We calculated the formation energy and volume per atom for 14 crystals of four elements with PBEsol in GPAW. The results are given in the table. Unlike the other columns, the mean atomic mass was not calculated but taken from the chemical formula.

<table>
<tr><th>crystal</th><th>structure</th><th>formation energy (eV/atom)</th><th>mean atomic mass (u)</th><th>volume per atom (Å³)</th></tr>
<tr><td>NbIr2RuO8</td><td>Cmmm</td><td>-1.41</td><td>59</td><td>10.77</td></tr>
<tr><td>NaAlTeS</td><td>Pmm2</td><td>-0.82</td><td>52</td><td>27.95</td></tr>
<tr><td>Sr4Fe3WO12</td><td>P4/mmm</td><td>-2.28</td><td>45</td><td>11.65</td></tr>
<tr><td>CsKPdF6</td><td>F-43m</td><td>-2.10</td><td>44</td><td>18.20</td></tr>
<tr><td>Ge4PbTe3Se2</td><td>Cm</td><td>-0.19</td><td>104</td><td>25.58</td></tr>
<tr><td>HfAl2PbO6</td><td>R32</td><td>-2.58</td><td>54</td><td>10.44</td></tr>
<tr><td>AuBiPI</td><td>R3m</td><td>-0.10</td><td>141</td><td>27.95</td></tr>
<tr><td>Zr3HfAlN3</td><td>P-6m2</td><td>-1.59</td><td>65</td><td>13.78</td></tr>
<tr><td>Al2SiGeO7</td><td>Cm</td><td>-2.56</td><td>24</td><td>10.60</td></tr>
<tr><td>LiCuRhBi</td><td>F-43m</td><td>-0.07</td><td>96</td><td>15.80</td></tr>
<tr><td>ScAlBi2O6</td><td>C2/m</td><td>-2.15</td><td>59</td><td>12.42</td></tr>
<tr><td>Ca4Li2CdAg</td><td>R-3m</td><td>-0.17</td><td>49</td><td>26.88</td></tr>
<tr><td>Rb2InAgBr6</td><td>Fm-3m</td><td>-1.25</td><td>87</td><td>32.03</td></tr>
<tr><td>ZrHfInC</td><td>P-6m2</td><td>-0.79</td><td>99</td><td>17.54</td></tr>
</table>

- At one end of the range stood LiCuRhBi, with a formation energy of -0.07 eV/atom, the highest formation energy in the table. At the other end stood HfAl2PbO6, with -2.58 eV/atom.
- Crystals with a higher formation energy mostly had a larger volume per atom as well, though the tendency was not strict.
- One exception was LiCuRhBi. Its formation energy of -0.07 eV/atom was higher than the -1.25 eV/atom of Rb2InAgBr6, but its volume per atom of 15.80 Å³ was smaller than the 32.03 Å³ of Rb2InAgBr6.
- We split the table into the 5 crystals that contain oxygen and the others. The mean formation energy was -2.20 eV/atom for the first group and -0.79 eV/atom for the second.